Crystals that contain magnesium: elastic constant C44 and mean nearest-neighbour distance

For 8 crystals that contain magnesium the table gives elastic constant C44 and mean nearest-neighbour distance. The numbers were calculated with MACE-MPA-0, run in MACE.

| crystal | structure | C44 (GPa) | mean nearest-neighbour distance (Å) |
|---|---|---|---|
| MgHfAl2O6 | P4/mmm | 117 | 1.9665 |
| MgNbC2 | P4/mmm | 75 | 2.2311 |
| Mg2AlAgS4 | I-42m | 27 | 2.3603 |
| MgFeCo2 | P4/mmm | 93 | 2.5000 |
| Mg2Cd2TeS3 | P3m1 | 13 | 2.5470 |
| MgHgSe2 | P3m1 | 14 | 2.6386 |
| MgZnPb2Sb4 | I-4 | 13 | 2.7405 |
| MgZrBi2 | R-3m | 26 | 3.0217 |

On the whole, the crystals with a larger mean nearest-neighbour distance are the ones with a lower elastic constant C44. The trend fails for MgZrBi2 and Mg2Cd2TeS3. MgZrBi2 leads in mean nearest-neighbour distance, 3.0217 Å to 2.5470 Å, and yet its elastic constant C44 of 26 GPa is higher than the 13 GPa of Mg2Cd2TeS3.